Using the unnamed code at the r2SCAN+rVV10 level, the degree of spin polarisation near the Fermi level and net spin moment per atom were worked out for 8 crystals of three elements, as the table shows. The atomic positions and cells came from an earlier relaxation with PBEsol.

| crystal | structure | degree of spin polarisation (%) | net moment per atom (μB) |
|---|---|---|---|
| HoOs2Sn2 | I4/mmm | 40 | 0.78 |
| CrReTe6 | P4/m | 0 | 0.27 |
| LaMnAs | P4/nmm | 73 | 0.95 |
| MgMnGe | P4/nmm | 16 | 0.86 |
| Ti2CrN3 | Immm | 18 | 0.32 |
| LaMnSi2 | Cmcm | 8 | 0.50 |
| TiCr2S4 | C2/m | 41 | 0.91 |
| HoOs2Ge2 | I4/mmm | 39 | 0.80 |

At one end of the range was LaMnAs, with a degree of spin polarisation near the Fermi level of 73 %. At the other was CrReTe6, with 0 %. The net spin moment per atom and the degree of spin polarisation near the Fermi level tended to go up together in this table. Not every pair followed this tendency. MgMnGe had the larger net spin moment per atom (0.86 μB against 0.78 μB for HoOs2Sn2), yet its degree of spin polarisation near the Fermi level was lower: 16 % against 40 %.